**Calculated values for films with (110) faces: surface energy and minimum direct gap**

Collected below are the surface energy and minimum direct gap of 13 films with (110) faces, obtained from r2SCAN calculations carried out with VASP.

```
crystal        crystal structure    film  surface energy (J/m²)  minimum direct gap (eV)
NaH(110)               rock salt   8.5 Å                  0.534                    4.190
AlN(110)             zinc blende  20.1 Å                  2.544                    3.426
LiGaSe2(110)               I-42d   6.2 Å                  0.472                    2.806
Mg2C(110)           antifluorite  15.3 Å                  1.513                    0.940
CsH(110)               CsCl type  13.1 Å                  0.197                    3.224
Ba2YNbO6(110)              Fm-3m  11.9 Å                  1.393                    2.959
YScInN3(110)                I4mm   7.0 Å                  1.035                    1.191
CuCl(110)            zinc blende   9.4 Å                  0.067                    1.462
Cs2PtBr6(110)              Fm-3m   7.5 Å                  0.122                    1.887
SnS2(110)                  I-42d   6.1 Å                  0.381                    1.497
SnO2(110)                 rutile  10.1 Å                  1.401                    1.304
ZrTiO4(110)                 C2/m   3.7 Å                  0.760                    4.278
PaYO4(110)              I4_1/amd   5.7 Å                  1.464                    3.325
```

Of the crystals listed, AlN(110) has the highest surface energy, at 2.544 J/m², and CuCl(110) the lowest, at 0.067 J/m². Across these crystals, minimum direct gap and surface energy appear to vary independently of one another. The crystals Ba2YNbO6(110) and SnO2(110) have nearly the same surface energy (1.393 J/m² and 1.401 J/m²), yet they differ clearly in minimum direct gap, with 2.959 eV and 1.304 eV.